Crystals with the fcc structure: electron mean free path at 300 K, bulk modulus and lattice parameter a

The table below holds calculated values of electron mean free path at 300 K, bulk modulus and lattice parameter a for 11 crystals with the fcc structure. All of them come from r2SCAN runs in the unnamed code.

| crystal | electron mean free path at 300 K (nm) | bulk modulus (GPa) | a (Å) |
|---|---|---|---|
| Re | 4.1 | 386.35 | 3.894 |
| Li | 11.9 | 13.07 | 4.381 |
| Hf | 2.6 | 103.16 | 4.475 |
| Ag | 49.4 | 103.23 | 4.105 |
| Ir | 8.5 | 377.30 | 3.845 |
| Zr | 1.9 | 89.05 | 4.534 |
| Pd | 7.8 | 184.60 | 3.907 |
| Ti | 1.7 | 111.75 | 4.111 |
| Rh | 7.8 | 283.17 | 3.800 |
| Au | 30.6 | 154.27 | 4.124 |
| Pt | 5.1 | 272.51 | 3.940 |

Of all entries, Ag reaches the longest electron mean free path at 300 K (49.4 nm), while Ti stays at the shortest (1.7 nm). Sorting by the electron mean free path at 300 K leaves the lattice parameter a without any clear pattern.